## Computed formation energy and band gap for crystals of space group C222_1

For 15 crystals of space group C222_1 I calculated formation energy and band gap with PBE. The runs were done in VASP, and the results are in the table.

| crystal | formation energy (eV/atom) | band gap (eV) |
|---|---|---|
| GePb3C2 | 1.145 | 0.000 |
| TiVW2N2 | -0.631 | 0.000 |
| TiAl2Co2W | -0.326 | 0.000 |
| Ti3Pt3SiGe2 | -0.894 | 0.877 |
| AlGa2P3 | -0.490 | 1.663 |
| SnO2 | -1.287 | 2.036 |
| Li2GaInO4 | -1.855 | 2.295 |
| Li2CdGeO4 | -1.758 | 2.452 |
| GeO2 | -1.591 | 3.239 |
| TiSiO4 | -2.913 | 3.796 |
| Li2AlGaO4 | -2.387 | 3.837 |
| AlPO4 | -2.671 | 5.472 |
| SiO2 | -2.810 | 5.519 |
| SiCO4 | -1.810 | 6.384 |
| CO2 | -0.775 | 6.844 |

The highest formation energy in the table belongs to GePb3C2 (1.145 eV/atom), the lowest to TiSiO4 (-2.913 eV/atom). Formation energy and band gap run against each other here: a higher formation energy mostly comes with a smaller band gap.

CO2 and Li2GaInO4 do not fit the tendency. The formation energy of CO2 is higher (-0.775 eV/atom against -1.855 eV/atom), while its band gap is larger (6.844 eV against 2.295 eV). A further exception is SiCO4 against TiSiO4. SiCO4 has -1.810 eV/atom for formation energy and TiSiO4 has -2.913 eV/atom, so SiCO4 has the higher formation energy, while the band gap of SiCO4 (6.384 eV) is larger than that of TiSiO4 (3.796 eV). 10 of the crystals contain oxygen. Their mean formation energy is -1.986 eV/atom, compared with -0.239 eV/atom for the rest.